These 7 aluminium-doped crystals are listed with their distance to the site's neighbours, substitution energy and maximum gap near the Fermi level, which we calculated with r2SCAN in the unnamed plane-wave code.

```json
[
  {"crystal": "Si4Ge5Sn", "crystal structure": "I-4m2", "defect": "Al-doped, cell of 30 atoms", "mean distance to neighbours (Å)": 2.464, "substitution energy (eV)": 0.13, "max. gap near the Fermi level (eV)": 0.361},
  {"crystal": "MgZnTe2", "crystal structure": "R3m", "defect": "Al-doped, cell of 32 atoms", "mean distance to neighbours (Å)": 2.718, "substitution energy (eV)": 1.33, "max. gap near the Fermi level (eV)": 1.769},
  {"crystal": "CdSnO3", "crystal structure": "R-3", "defect": "Al-doped, cell of 40 atoms", "mean distance to neighbours (Å)": 2.054, "substitution energy (eV)": -2.24, "max. gap near the Fermi level (eV)": 1.693},
  {"crystal": "BaCuSi2P3", "crystal structure": "P2_1/m", "defect": "Al-doped, cell of 28 atoms", "mean distance to neighbours (Å)": 2.393, "substitution energy (eV)": 0.08, "max. gap near the Fermi level (eV)": 0.495},
  {"crystal": "CdZnS2", "crystal structure": "R3m", "defect": "Al-doped, cell of 32 atoms", "mean distance to neighbours (Å)": 2.325, "substitution energy (eV)": 0.81, "max. gap near the Fermi level (eV)": 1.601},
  {"crystal": "Si3SnC4", "crystal structure": "P-43m", "defect": "Al-doped, cell of 64 atoms", "mean distance to neighbours (Å)": 1.992, "substitution energy (eV)": -1.12, "max. gap near the Fermi level (eV)": 1.965},
  {"crystal": "Ga2S3", "crystal structure": "Cc", "defect": "Al-doped, cell of 40 atoms", "mean distance to neighbours (Å)": 2.270, "substitution energy (eV)": -1.06, "max. gap near the Fermi level (eV)": 2.369}
]
```

Crystals with a larger distance to the site's neighbours tend to have a higher substitution energy as well, though not in every case. Take Al-doped Si4Ge5Sn and Al-doped CdZnS2: the distance to the site's neighbours is larger for Al-doped Si4Ge5Sn (2.464 Å against 2.325 Å), but the substitution energy is lower (0.13 eV against 0.81 eV).

Looking at distance to the site's neighbours, the range runs from 1.992 Å for Al-doped Si3SnC4 up to 2.718 Å for Al-doped MgZnTe2. For the 3 crystals that contain tin, the mean distance to the site's neighbours comes to 2.170 Å. The others average 2.426 Å.